# Calculated band gaps of crystals that contain hydrogen

Using PBE as implemented in Quantum ESPRESSO, we obtain the band gaps of 14 crystals that contain hydrogen, shown in the table. The calculations start from structures relaxed with PBEsol. The mean atomic mass follows from the formula alone and is not a result of the calculations.

```
crystal,mean atomic mass (u),band gap (eV)
Cs3RbH4 (Pm-3m),61.03,1.79
CsRbH2 (P4/mmm),55.10,2.09
LiAg3Pd2H4 (Amm2),54.74,0.00
BaH2 (Pnma),46.45,2.69
InBiH6 (Fm-3m),41.23,0.00
MgHfH3 (Cmcm),41.16,0.00
Ni2HN (P-4m2),33.10,0.00
CsHSO4 (P2_1/c),32.85,5.79
SrH2 (Pnma),29.88,3.07
ScCrH2 (Pmmm),24.74,0.00
FeHO2 (Pnma),22.21,0.00
MgZnH3F (Amm2),18.62,1.57
CaH2 (Pnma),14.03,2.99
Na2LiAlH6 (Fm-3m),8.60,2.67
```

Across the table, the band gap does not follow the mean atomic mass in any clear way. Along CaH2 2.99 eV, SrH2 3.07 eV, BaH2 2.69 eV, one element descends its group, while the band gap follows no consistent direction. Close agreement in mean atomic mass, 33.10 u for Ni2HN and 32.85 u for CsHSO4, comes with a clear difference in band gap, 0.00 eV and 5.79 eV. For the 3 crystals that contain caesium, we find a mean band gap of 3.22 eV. The remaining crystals average 1.18 eV.

PBE usually underestimates band gaps relative to measurement.